The table lists bulk modulus and mean nearest-neighbour distance for 12 crystals that contain arsenic, calculated with PET-MAD-S 1.6 in UPET 0.3.1.

\begin{tabular}{lrrr}
\hline
crystal & structure & bulk modulus (GPa) & mean nearest-neighbour distance (Å) \\
\hline
AlIn2AsN2 & Cm & 110.0 & 2.1269 \\
Al4AsP2N & R3m & 91.4 & 2.2058 \\
GaIn5As3N3 & Cm & 86.9 & 2.2652 \\
Al2Ga2SbAs3 & P3m1 & 62.8 & 2.4828 \\
GaIn4As3P2 & Imm2 & 60.2 & 2.5534 \\
AlGaIn8As10 & Pm & 57.2 & 2.5812 \\
In2AsP & P-4m2 & 60.2 & 2.5921 \\
La5AsN4 & C2/m & 85.0 & 2.5949 \\
In5SbAs2P2 & Imm2 & 56.2 & 2.6256 \\
InAs & zinc blende & 55.1 & 2.6426 \\
Cs2AgAsBr6 & P4/mmm & 23.9 & 2.8866 \\
BaAgAs & P6\_3/mmc & 50.3 & 2.9462 \\
\hline
\end{tabular}

Crystals with a higher bulk modulus mostly have a smaller mean nearest-neighbour distance. The tendency does not hold for La5AsN4 and GaIn4As3P2. The bulk modulus of La5AsN4 is higher, at 85.0 GPa against 60.2 GPa, but its mean nearest-neighbour distance is larger: 2.5949 Å against 2.5534 Å. The largest mean nearest-neighbour distance in the table belongs to BaAgAs, at 2.9462 Å. At the other end is AlIn2AsN2, with 2.1269 Å.